# Crystals that contain arsenic and their band gap, density and volume per atom

Calculations with r2SCAN in the unnamed plane-wave code gave the band gap, density and volume per atom of 11 crystals that contain arsenic. The table shows the results. The mean atomic mass comes from the chemical formula, not from the calculations.

| crystal | structure | band gap (eV) | mean atomic mass (u) | density (g/cm³) | volume per atom (Å³) |
|---|---|---|---|---|---|
| AlNi2As | Pmn2_1 | 0.0 | 55 | 6.9 | 13.166 |
| GaAl3As4 | P-43m | 1.5 | 56 | 4.1 | 22.858 |
| AlIn3AsN3 | P3m1 | 0.0 | 61 | 5.9 | 17.078 |
| GaAlAs2 | Cm | 1.7 | 62 | 4.5 | 22.822 |
| AlGa3SbAsP2 | Amm2 | 0.8 | 62 | 4.5 | 22.872 |
| Al2GaTlBAs5 | R3m | 0.0 | 71 | 5.3 | 22.433 |
| AlInAs2 | Pmn2_1 | 1.1 | 73 | 4.8 | 25.473 |
| GaIn3As2P2 | Fmm2 | 0.7 | 78 | 5.1 | 25.565 |
| AlIn2As3 | Imm2 | 0.8 | 80 | 5.0 | 26.428 |
| In5As4P | Cm | 0.3 | 90 | 5.4 | 27.921 |
| Ga7Sb6As | R3m | 0.0 | 92 | 5.5 | 27.971 |

The mean atomic mass tends to follow the volume per atom. When the volume per atom is larger, the mean atomic mass is mostly higher. GaAl3As4 and Al2GaTlBAs5 break the pattern. The volume per atom is 22.858 Å³ for GaAl3As4 and 22.433 Å³ for Al2GaTlBAs5. The mean atomic mass is 56 u for GaAl3As4 and 71 u for Al2GaTlBAs5, so that of GaAl3As4 is lower.

GaAl3As4 and Al2GaTlBAs5 have nearly the same volume per atom, 22.858 Å³ and 22.433 Å³. Their mean atomic mass differs clearly: 56 u against 71 u. Crystals that contain aluminium number 8. On average their volume per atom is 21.641 Å³, against 27.152 Å³ for the others. The volume per atom ranges from 13.166 Å³ for AlNi2As to 27.971 Å³ for Ga7Sb6As.